**Calculated effective hole mass and electronic permittivity of crystals of three elements**

Here we collect 13 crystals of three elements. For each one the table gives the effective hole mass and electronic permittivity, calculated with r2SCAN using the unnamed plane-wave code.

| crystal | hole mass (mₑ) | electronic relative permittivity |
|---|---|---|
| BeCd4Se5 (I-4) | 0.293 | 6.385 |
| Ta2MoO8 (Cmm2) | 2.363 | 5.434 |
| Si5PbN8 (R-3m) | 0.955 | 5.756 |
| Al2GeSe (I-42d) | 0.531 | 9.216 |
| HfSiS4 (I4_1/amd) | 0.972 | 7.538 |
| AlGa5P6 (C222) | 0.250 | 9.008 |
| LiCuS (P6_3/mmc) | 0.357 | 7.095 |
| LaYSe3 (Pnma) | 0.456 | 7.041 |
| ScInN2 (R3m) | 0.925 | 6.428 |
| SrTe2O6 (Cmcm) | 2.233 | 4.108 |
| TiGeO4 (Cmmm) | 1.666 | 5.380 |
| Cs2BrCl (P4/mmm) | 1.172 | 2.779 |
| NaSnP (P6_3mc) | 0.473 | 8.976 |

Among these crystals, Ta2MoO8 has the largest effective hole mass (2.363 mₑ) and AlGa5P6 the smallest (0.250 mₑ). On the whole, a higher electronic permittivity goes with a smaller effective hole mass in this table. Expect some exceptions. The tendency does not hold for Al2GeSe and BeCd4Se5. The electronic permittivity of Al2GeSe is 9.216 and that of BeCd4Se5 is 6.385, but the effective hole mass of Al2GeSe (0.531 mₑ) is larger than that of BeCd4Se5 (0.293 mₑ). A further counterexample: Ta2MoO8 has a higher electronic permittivity than Cs2BrCl (5.434 and 2.779), yet the effective hole mass of Ta2MoO8 is larger, at 2.363 mₑ against 1.172 mₑ for Cs2BrCl. The mean effective hole mass is 2.087 mₑ for the 3 crystals that contain oxygen and 0.638 mₑ for all others.